### Mean nearest-neighbour distance and density of states near the Fermi level of crystals of space group Pm that contain germanium

We look at 8 crystals of space group Pm that contain germanium. The table gives their mean nearest-neighbour distance and density of states near the Fermi level. The values were calculated in VASP 6.6.1 with PBE.

| crystal | mean nearest-neighbour distance (Å) | DOS within 0.2 eV of the Fermi level (states/eV per atom) |
|---|---|---|
| HfTiCo3Si3Ge | 2.3932 | 0.70 |
| Co2PdPtGe4 | 2.4216 | 0.34 |
| Nb2Ni2Si3Ge | 2.4322 | 0.46 |
| Pt4Si3Ge | 2.4457 | 0.25 |
| Pd4Pt2SiGe2 | 2.5044 | 0.22 |
| HfTi3Si2Ge2 | 2.5616 | 0.30 |
| Hf2Ti2Si3Ge | 2.5664 | 0.28 |
| SiGe3Sn4 | 2.5928 | 0.12 |

The mean nearest-neighbour distance ranges from 2.3932 Å for HfTiCo3Si3Ge to 2.5928 Å for SiGe3Sn4. There is a trend. A larger mean nearest-neighbour distance tends to go with a lower density of states near the Fermi level. HfTi3Si2Ge2 has a larger mean nearest-neighbour distance than Pt4Si3Ge (2.5616 Å against 2.4457 Å). Yet its density of states near the Fermi level is higher: 0.30 states/eV per atom against 0.25 states/eV per atom.